### Calculated electronic permittivity, shear modulus and density: crystals that contain nitrogen

Calculations with PBEsol in VASP gave electronic permittivity, shear modulus and density for 7 crystals that contain nitrogen. The table collects the results.

```
crystal,structure,electronic relative permittivity,shear modulus (GPa),density (g/cm³)
KNa2N9,C2/m,2.3,6,1.81
AlNO4,I-4,2.7,27,2.66
AlGa2N3,P3m1,5.4,110,5.21
Al4InN5,R-3m,6.0,178,5.32
HfSi5N8,F-43m,6.2,144,5.59
ScInN2,Pmc2_1,6.7,44,5.27
TiNbNO3,P2_1,9.0,111,5.55
```

The shear modulus ranges from 6 GPa for KNa2N9 to 178 GPa for Al4InN5. Where the density is higher, the shear modulus is usually higher too. The tendency fails for HfSi5N8 and Al4InN5. The density is 5.59 g/cm³ for HfSi5N8 and 5.32 g/cm³ for Al4InN5. The shear modulus is 144 GPa for HfSi5N8 and 178 GPa for Al4InN5, so that of HfSi5N8 is lower. For Al4InN5 the density is 5.32 g/cm³, close to the 5.27 g/cm³ of ScInN2. The shear modulus of Al4InN5, 178 GPa, differs clearly from the 44 GPa of ScInN2.